### Calculated mean nearest-neighbour distance, minimum optical phonon frequency, electronic permittivity and static permittivity for crystals that contain iodine

The values of mean nearest-neighbour distance, minimum optical phonon frequency, electronic permittivity and static permittivity below were calculated, not measured. They cover 6 crystals that contain iodine and were obtained with PBEsol in Quantum ESPRESSO.

| crystal | structure | mean nearest-neighbour distance (Å) | min. optical phonon at Γ (cm⁻¹) | electronic relative permittivity | static relative permittivity |
|---|---|---|---|---|---|
| Cs3RbI4 | Im-3m | 3.872 | 25.3 | 3.47 | 8.33 |
| Cs2IBr | Heusler | 3.798 | 53.8 | 3.33 | 8.74 |
| LiIO3 | P6_3 | 1.896 | 111.1 | 4.06 | 8.96 |
| KIO3 | R3m | 2.057 | 87.1 | 4.14 | 10.70 |
| LaIO | P4/nmm | 2.733 | 58.8 | 4.89 | 12.27 |
| MgAlSe2I | P2/m | 2.593 | 36.5 | 6.68 | 16.00 |

The minimum optical phonon frequency and the mean nearest-neighbour distance tend to move in opposite directions. The tendency does not hold for Cs2IBr and MgAlSe2I. Cs2IBr has a higher minimum optical phonon frequency (53.8 cm⁻¹ vs. 36.5 cm⁻¹). Its mean nearest-neighbour distance is nonetheless larger (3.798 Å vs. 2.593 Å). Of all entries, Cs3RbI4 has the largest mean nearest-neighbour distance (3.872 Å). LiIO3 has the smallest (1.896 Å).